In the table that follows, 12 crystals that contain zirconium are listed together with their shear modulus, mean nearest-neighbour distance, formation energy and Debye temperature, as calculated with PET-OMAD-S in UPET 0.3.1.

| crystal | structure | shear modulus (GPa) | mean nearest-neighbour distance (Å) | formation energy (eV/atom) | elastic Debye temperature (K) |
|---|---|---|---|---|---|
| ZrVC2 | P4/mmm | 159 | 2.196 | -0.5477 | 744.46 |
| Zr2Ti4NbN7 | R-3m | 144 | 2.153 | -1.8256 | 714.24 |
| ZrTiVN3 | P-3m1 | 130 | 2.115 | -1.6488 | 690.04 |
| ZrC | rock salt | 141 | 2.334 | -0.9356 | 647.53 |
| Zr3HfWC5 | R3m | 167 | 2.278 | -0.7729 | 598.57 |
| Zr3Hf2C2N3 | Immm | 154 | 2.265 | -1.6245 | 576.03 |
| Zr2SiC | Pmc2_1 | 107 | 2.334 | -0.5821 | 554.94 |
| ZrTi2Mo2N5 | C2/m | 80 | 2.075 | -1.3070 | 509.46 |
| ZrCu2N2 | P-3m1 | 75 | 2.118 | -0.5202 | 474.91 |
| ZrNbSiGe | Pmm2 | 43 | 2.640 | -0.5046 | 325.61 |
| LiZr4CuSb6 | I-42m | 42 | 2.857 | -0.5598 | 282.98 |
| ZrHf3 | Imm2 | 42 | 3.099 | -0.0008 | 223.92 |

The Debye temperature ranges from 223.92 K for ZrHf3 to 744.46 K for ZrVC2. As a rule, though not without exceptions, the crystals with the higher shear moduli are also those with the higher Debye temperatures. The tendency does not hold for Zr3HfWC5 and Zr2Ti4NbN7. Here Zr3HfWC5 has the higher shear modulus (167 GPa, against 144 GPa for Zr2Ti4NbN7), but its Debye temperature, 598.57 K, is lower than the 714.24 K found for Zr2Ti4NbN7. A mean Debye temperature of 624.31 K is obtained for the 5 crystals that contain carbon, as compared with 460.17 K for the others.